## Crystals of three elements, degree of spin polarisation near the Fermi level, maximum atomic spin moment and Fermi velocity

The table below lists 8 crystals of three elements with their degree of spin polarisation near the Fermi level, maximum atomic spin moment and Fermi velocity. All values were calculated with RPBE in VASP. The structures used here come from an earlier relaxation with PBEsol.

```
crystal,structure,degree of spin polarisation (%),max. spin moment of an atom (μB),mean Fermi velocity (×10⁵ m/s)
MnRh2Ge,Heusler,13.05,3.68,3.9
LuMnRh2,Heusler,43.20,3.76,3.3
MnRh2Sn,Heusler,11.40,3.78,4.3
CoNiPd2,Pmm2,73.60,1.95,3.0
TiMnRh2,Heusler,17.77,3.75,3.8
HfFe2W,P4/mmm,61.75,1.15,3.2
NbCrSe2,P-6m2,36.76,3.69,3.5
MnFe2Co,P4mm,54.55,2.58,2.5
```

- The highest Fermi velocity in the table belongs to MnRh2Sn, with 4.3 ×10⁵ m/s, and the lowest to MnFe2Co, with 2.5 ×10⁵ m/s.
- In most cases, the crystal with the higher degree of spin polarisation near the Fermi level has the lower Fermi velocity.
- This does not hold for CoNiPd2 and MnFe2Co. The degree of spin polarisation near the Fermi level of CoNiPd2 is higher (73.60 % against 54.55 %), but its Fermi velocity of 3.0 ×10⁵ m/s is higher than the 2.5 ×10⁵ m/s of MnFe2Co.
- Splitting the table helps here: the 4 crystals that contain rhodium have an average Fermi velocity of 3.8 ×10⁵ m/s, the other crystals one of 3.0 ×10⁵ m/s.